**The mean nearest-neighbour distance and density of states near the Fermi level of crystals of space group P4/mmm**

With MS2 in VASP, the mean nearest-neighbour distance and density of states near the Fermi level were calculated for 18 crystals of space group P4/mmm, and the table collects the results. Only the mean atomic mass is taken directly from the formula.

| crystal | mean atomic mass (u) | mean nearest-neighbour distance (Å) | DOS within 0.2 eV of the Fermi level (states/eV per atom) |
|---|---|---|---|
| TiTaW2 | 149.1 | 2.7501 | 1.19 |
| NbRu2Mo | 97.7 | 2.7002 | 1.07 |
| Ta2AlRu3 | 115.3 | 2.6636 | 0.71 |
| TiRu2W | 108.5 | 2.6253 | 0.67 |
| Ti3Pd5 | 84.5 | 2.6526 | 0.61 |
| HfVCN | 63.9 | 2.1465 | 0.60 |
| WMo2 | 125.2 | 2.7269 | 0.51 |
| HfWCN | 97.1 | 2.1772 | 0.50 |
| Hf3Pd5 | 133.4 | 2.7578 | 0.48 |
| Hf2SN | 100.8 | 2.4138 | 0.48 |
| Sr2HfRuO6 | 55.1 | 2.1558 | 0.46 |
| Ti2AlRu3 | 71.0 | 2.6160 | 0.40 |
| TiNbCN | 41.7 | 2.1876 | 0.38 |
| HfNbCN | 74.4 | 2.2407 | 0.36 |
| ZrCrN2 | 42.8 | 2.1874 | 0.33 |
| Hg2Pt | 198.8 | 2.7785 | 0.32 |
| ZrHfCN | 73.9 | 2.2941 | 0.22 |
| TaRuPb2O6 | 79.2 | 2.1235 | 0.22 |

Crystals with a larger mean nearest-neighbour distance tend to have a higher mean atomic mass as well. A counterexample is Ti2AlRu3, whose mean nearest-neighbour distance of 2.6160 Å is larger than the 2.1772 Å of HfWCN, while its mean atomic mass, 71.0 u, is lower than the 97.1 u found for HfWCN.

At the extremes of mean nearest-neighbour distance stand Hg2Pt with 2.7785 Å and TaRuPb2O6 with 2.1235 Å. Hf3Pd5 and Hg2Pt have nearly the same mean nearest-neighbour distance, 2.7578 Å and 2.7785 Å, but clearly different values of mean atomic mass, 133.4 u and 198.8 u.